### Calculated minimum direct gaps of crystals that contain oxygen

For 6 crystals that contain oxygen, the minimum direct gaps were calculated with PBE+D3(BJ) using VASP 6.6.1. The results are tabulated below. The calculations used structures relaxed beforehand with LDA. Mean atomic masses were taken from the chemical formulas, not from the calculations.

```json
[
  {"crystal": "KNO3 (Pnma)", "minimum direct gap (eV)": 2.907, "mean atomic mass (u)": 20.22},
  {"crystal": "Na2SO4 (Fddd)", "minimum direct gap (eV)": 5.545, "mean atomic mass (u)": 20.29},
  {"crystal": "Al2O3 (C2/m)", "minimum direct gap (eV)": 5.159, "mean atomic mass (u)": 20.39},
  {"crystal": "MgZn3O4 (C2/m)", "minimum direct gap (eV)": 1.902, "mean atomic mass (u)": 35.56},
  {"crystal": "Zn3SnO4 (C2/m)", "minimum direct gap (eV)": 1.368, "mean atomic mass (u)": 47.36},
  {"crystal": "CsKO (half-Heusler)", "minimum direct gap (eV)": 2.599, "mean atomic mass (u)": 62.67}
]
```

The minimum direct gap was largest for Na2SO4, with 5.545 eV, and smallest for Zn3SnO4, with 1.368 eV. Crystals with a higher mean atomic mass mostly had a smaller minimum direct gap. Na2SO4 (mean atomic mass 20.29 u, minimum direct gap 5.545 eV) and KNO3 (mean atomic mass 20.22 u, minimum direct gap 2.907 eV) did not fit: the crystal with the higher mean atomic mass had the larger minimum direct gap. The mean atomic mass hardly differed between KNO3 (20.22 u) and Al2O3 (20.39 u), while the minimum direct gap did: 2.907 eV against 5.159 eV.